Computed volume per atom and minimum direct gap of crystals of space group Cmm2

Gathered in the table are 15 crystals of space group Cmm2, together with their volume per atom and minimum direct gap as calculated with VASP 6.6.1 using PBEsol.

| crystal | volume per atom (Å³) | minimum direct gap (eV) |
|---|---|---|
| BeCd3Se2S2 | 23.240 | 1.29 |
| Ti2SnPb3O9 | 12.959 | 2.27 |
| TiGe2SnO8 | 10.352 | 1.88 |
| TaCu3Se2S2 | 20.992 | 2.10 |
| TiIr2WO8 | 10.842 | 0.73 |
| Zr2HfTiO8 | 12.021 | 2.63 |
| ZrSiSn2O8 | 11.181 | 1.98 |
| Ba2CaTi3O9 | 12.442 | 2.16 |
| HfSi2GeO8 | 9.349 | 2.63 |
| Ba2SrZr3O9 | 14.468 | 3.41 |
| TaCu3Te2Se2 | 23.612 | 1.61 |
| In5B3N8 | 11.197 | 0.41 |
| NbCu3Se2S2 | 20.889 | 1.89 |
| ZrHf2SiO8 | 11.238 | 2.59 |
| Al3In5N8 | 13.411 | 0.63 |

HfSi2GeO8 has the smallest volume per atom in the table, 9.349 Å³, whereas that of TaCu3Te2Se2, 23.612 Å³, is the largest. No consistent connection between the volume per atom and the minimum direct gap emerges from these data.

The 4 crystals that contain selenium have a mean volume per atom of 22.183 Å³, compared with 11.769 Å³ for the remainder. Although the volumes per atom of In5B3N8 (11.197 Å³) and ZrHf2SiO8 (11.238 Å³) are almost equal, their minimum direct gaps differ markedly, at 0.41 eV and 2.59 eV.

These calculations leave open whether each of the crystals can be made, and several of them have so far existed only on paper.